Computed transverse speed of sound and lattice parameter a for a set of crystals of space group Fm-3m that contain molybdenum

Listed in the table are the transverse speed of sound and lattice parameter a of 9 crystals of space group Fm-3m that contain molybdenum, computed with PET-OMAD-S using the UPET code.

\begin{tabular}{lrr}
\hline
crystal & transverse speed of sound (km/s) & a (Å) \\
\hline
WMoO6 & 4.57 & 7.599 \\
Cr3Mo & 3.27 & 5.807 \\
NbMo3 & 2.86 & 6.321 \\
WMo3 & 2.80 & 6.273 \\
TaMo3 & 2.62 & 6.323 \\
W3Mo & 2.56 & 6.298 \\
Nb3Mo & 1.99 & 6.463 \\
V3Mo & 1.81 & 5.996 \\
Ta3Mo & 1.49 & 6.471 \\
\hline
\end{tabular}

The lattice parameter a and the transverse speed of sound seem to vary independently in this set of crystals, with no clear pattern linking them. At one end of the range is WMoO6, whose transverse speed of sound is highest in the table at 4.57 km/s, and at the other end is Ta3Mo, whose transverse speed of sound is lowest, at 1.49 km/s.